### Computed volume per atom, elastic constant C12 and minimum optical phonon frequency for crystals of three elements

Using MACE-MPA-0 as implemented in MACE 0.3.16, we computed the volume per atom, elastic constant C12 and minimum optical phonon frequency of 13 crystals of three elements. The table below summarizes these values.

| crystal | structure | volume per atom (Å³) | C12 (GPa) | min. optical phonon at Γ (cm⁻¹) |
|---|---|---|---|---|
| ZrV3N4 | Pm-3m | 9.73 | 145.7 | −129.5 |
| Zn2AsBr | R-3m | 21.10 | 44.1 | −64.8 |
| Ti2BrN | P-6m2 | 13.87 | 63.1 | 22.5 |
| Al6GaP7 | R3m | 20.72 | 64.8 | 50.7 |
| SmHfSi | I4/mmm | 23.12 | 68.8 | 66.2 |
| LaMgSi | I4_1md | 25.41 | 34.7 | 68.2 |
| Al10CoMo | R-3 | 14.75 | 80.6 | 76.0 |
| Al4Co3Ni4 | P3m1 | 12.15 | 141.3 | 77.5 |
| ZrTa2Ge3 | P-3m1 | 18.62 | 75.7 | 84.5 |
| V6PdPt | P4/mmm | 13.82 | 131.0 | 104.4 |
| TiVGe | I4/mmm | 15.13 | 150.5 | 128.0 |
| Al2NiRu | Heusler | 12.77 | 157.9 | 212.6 |
| ZrCoP | half-Heusler | 15.35 | 146.6 | 245.3 |

Crystals with a higher minimum optical phonon frequency tend to have a higher elastic constant C12 as well. Compare LaMgSi with ZrV3N4. The minimum optical phonon frequency is higher for LaMgSi (68.2 cm⁻¹ against −129.5 cm⁻¹), but the elastic constant C12 of LaMgSi is lower (34.7 GPa against 145.7 GPa). Al10CoMo and Al4Co3Ni4 have nearly the same minimum optical phonon frequency (76.0 cm⁻¹ and 77.5 cm⁻¹), but their elastic constant C12 differs clearly, at 80.6 GPa and 141.3 GPa. Where the table lists a negative phonon frequency, this should be read as an imaginary frequency, which means the structure is not stable in this form.